Here are 9 crystals that contain titanium with their densities of states near the Fermi level. These values come from BLYP calculations run in VASP. Before these calculations, the structures had been relaxed with a different method, PBE. The mean atomic mass is listed for reference. It is fixed by the composition, not computed.

```
crystal	mean atomic mass (u)	DOS within 0.2 eV of the Fermi level (states/eV per atom)
TiSi2 (Fddd)	35	0.380
Ti2N (I4_1/amd)	37	0.476
TiNiPt2Si4 (Pm)	76	0.553
Ti2SiGe (P2/m)	49	0.591
TiRu4Mo3 (Cmmm)	92	0.624
TiRuC (P-62m)	54	0.633
MgTiHg6 (P-6m2)	159	0.686
TiTa3Ru4 (Cmmm)	124	0.988
TiNb3Ru4 (Cmmm)	91	1.036
```

If you sort by density of states near the Fermi level, TiNb3Ru4 comes out on top with 1.036 states/eV per atom and TiSi2 at the bottom with 0.380 states/eV per atom. Looking down the columns, crystals with a higher density of states near the Fermi level usually also show a higher mean atomic mass. For TiNb3Ru4 and MgTiHg6, the density of states near the Fermi level is 1.036 states/eV per atom and 0.686 states/eV per atom, and the mean atomic mass is 91 u and 159 u. Here the crystal with the higher density of states near the Fermi level has the lower mean atomic mass, against the tendency. Splitting the table helps here: 4 crystals contain ruthenium, with a mean density of states near the Fermi level of 0.820 states/eV per atom, while the others average 0.537 states/eV per atom.